**Calculated electron affinity and band gap for films that contain tin**

Calculated electron affinity and band gap for 9 films that contain tin are tabulated here. Method: PBE, program: PySCF.

```
crystal          crystal structure    film  electron affinity (eV)  band gap (eV)
SnPb4Se5(100)               I4/mmm   4.4 Å                    3.40           1.39
Ge2Sn3C(11-20)                P3m1   4.1 Å                    3.92           0.40
La2SnS5(100)                  Pbam   4.0 Å                    5.05           1.19
Tl2CdSnTe4(100)              I-42m   4.3 Å                    4.53           0.61
SnPb2S3(010)                P2_1/m   6.3 Å                    3.85           0.59
CdSnTeSe(11-20)                R3m   6.5 Å                    3.49           1.39
SnPbTeS(11-20)                 R3m   6.6 Å                    4.02           0.45
SnGeSiC(11-20)                P3m1   3.8 Å                    4.15           0.73
SnS2(001)                    Fd-3m  10.6 Å                    5.29           0.84
```

This table shows no consistent relation between the electron affinity and the band gap. The electron affinity is largest for SnS2(001) and smallest for SnPb4Se5(100), at 5.29 eV and 3.40 eV.